Change in volume per atom, distance to the site's neighbours and maximum gap near the Fermi level of point defects in crystals that contain phosphorus

We calculated change in volume per atom, distance to the site's neighbours and maximum gap near the Fermi level for 6 point defects in crystals that contain phosphorus. All values come from PBE+D3 calculations carried out in GPAW.

| crystal | crystal structure | defect | change in volume (%) | mean distance to neighbours (Å) | max. gap near the Fermi level (eV) |
|---|---|---|---|---|---|
| Al2AsP | Cm | 25% Te, −3.6% biaxial strain in the (11-20) plane | 2.6 | 2.64 | 0.324 |
| GaP | zinc blende | Pb-doped, cell of 32 atoms | 2.8 | 2.66 | 0.836 |
| GaAlP2 | P3m1 | 16.7% Se | 4.1 | 2.54 | 0.813 |
| Ga2AsP | P-4m2 | S-doped, cell of 32 atoms | 1.1 | 2.49 | 0.708 |
| AlP | zinc blende | As-doped, cell of 32 atoms | 0.7 | 2.44 | 1.515 |
| Ga4AsP3 | R-3m | Si-doped, cell of 32 atoms | −0.4 | 2.39 | 0.327 |

In maximum gap near the Fermi level, the table spans from Al2AsP with 25% Te, at 0.324 eV, up to As-doped AlP, at 1.515 eV. Knowing the change in volume per atom of a crystal in this set says little about its maximum gap near the Fermi level. Averaged over the 3 crystals that contain arsenic, the maximum gap near the Fermi level is 0.453 eV, while the remaining crystals average 1.055 eV.